Below are the minimum direct gap, ionisation energy and electron affinity of 9 films with (11-20) faces. They come from PW91 calculations in GPAW. We used structures relaxed with PBE.

| crystal | crystal structure | film | minimum direct gap (eV) | ionisation energy (eV) | electron affinity (eV) |
|---|---|---|---|---|---|
| Li4IN(11-20) | R-3m | 7.7 Å | 1.7 | 3.9 | 2.254 |
| AlGaAsN(11-20) | R3m | 3.5 Å | 2.2 | 5.5 | 3.330 |
| MgZnTe2(11-20) | P3m1 | 6.7 Å | 2.3 | 5.6 | 3.344 |
| SiSn(11-20) | R-3m | 8.5 Å, H-capped | 1.0 | 4.5 | 3.609 |
| AgBiS2(11-20) | R-3m | 8.1 Å | 1.0 | 4.8 | 3.846 |
| Si3Ge4C(11-20) | P3m1 | 3.8 Å | 0.6 | 4.8 | 4.290 |
| In2AsP(11-20) | R3m | 6.4 Å | 0.9 | 5.1 | 4.479 |
| InN(11-20) | wurtzite | 9.0 Å | 0.4 | 5.4 | 5.030 |
| Ga2S3(11-20) | R-3c | 6.2 Å | 1.2 | 6.2 | 5.043 |

Electron affinity and minimum direct gap mostly run in opposite directions. A larger electron affinity usually comes with a smaller minimum direct gap. Ga2S3(11-20) and Si3Ge4C(11-20) go against this trend. The electron affinity of Ga2S3(11-20) is larger (5.043 eV against 4.290 eV). Yet its minimum direct gap is larger: 1.2 eV against 0.6 eV. MgZnTe2(11-20) and Li4IN(11-20) form another counterexample. The electron affinity of MgZnTe2(11-20) is larger (3.344 eV against 2.254 eV), while its minimum direct gap is larger (2.3 eV against 1.7 eV). Ga2S3(11-20) has the largest electron affinity, 5.043 eV. Li4IN(11-20) has the smallest electron affinity, 2.254 eV.